This section reports maximum atomic spin moments of 9 crystals of space group P4/mmm, computed with vdW-DF-cx in VASP 6.6.1. The crystal structures had been relaxed with PBE before these calculations. The mean atomic mass is not a calculated quantity. It follows directly from the chemical formula.

| crystal | mean atomic mass (u) | max. spin moment of an atom (μB) |
|---|---|---|
| Al2CoCu | 44.11 | 0.411 |
| K2ReCl2F4 | 45.70 | 2.866 |
| MnFe7N2 | 47.39 | 3.585 |
| Fe7NiN2 | 47.76 | 2.912 |
| Fe7CoN2 | 47.79 | 2.924 |
| Fe2NiCu | 58.48 | 2.623 |
| Fe5Co2Ni2Pd | 62.09 | 2.860 |
| Fe2CoPd | 69.26 | 2.846 |
| FeCo6Pt7 | 126.79 | 2.911 |

Within this set, the mean atomic mass does not follow the maximum atomic spin moment in any evident way. Of the crystals listed, MnFe7N2 has the largest maximum atomic spin moment, at 3.585 μB, and Al2CoCu the smallest, at 0.411 μB.